# Survey of band gap, Young's modulus, mean nearest-neighbour distance and bulk modulus in crystals of space group C2/m

Each row gives the calculated band gap, Young's modulus, mean nearest-neighbour distance and bulk modulus for one of 6 crystals of space group C2/m. The calculations used r2SCAN, run in the unnamed code.

```
crystal,band gap (eV),Young's modulus (GPa),mean nearest-neighbour distance (Å),bulk modulus (GPa)
CdPb5S6,1.13,71.0,2.8355,55.93
Sc2InCu3O6,2.10,118.9,1.9031,145.25
Ta4NbMo,0.00,179.8,2.7826,207.07
MoP2,0.00,308.4,2.3912,185.94
Y2Sc3InN6,1.09,310.9,2.2733,188.88
Ti2Co3PtIr2,0.00,397.5,2.6181,267.52
```

- MoP2 and Y2Sc3InN6 are close in bulk modulus, at 185.94 GPa and 188.88 GPa, yet well apart in band gap, at 0.00 eV and 1.09 eV.
- Where the bulk modulus is higher, the band gap is mostly smaller.
- The trend does not hold for Sc2InCu3O6 against CdPb5S6. Although Sc2InCu3O6 has a higher bulk modulus, 145.25 GPa compared with 55.93 GPa, its band gap of 2.10 eV is larger than the 1.13 eV of CdPb5S6.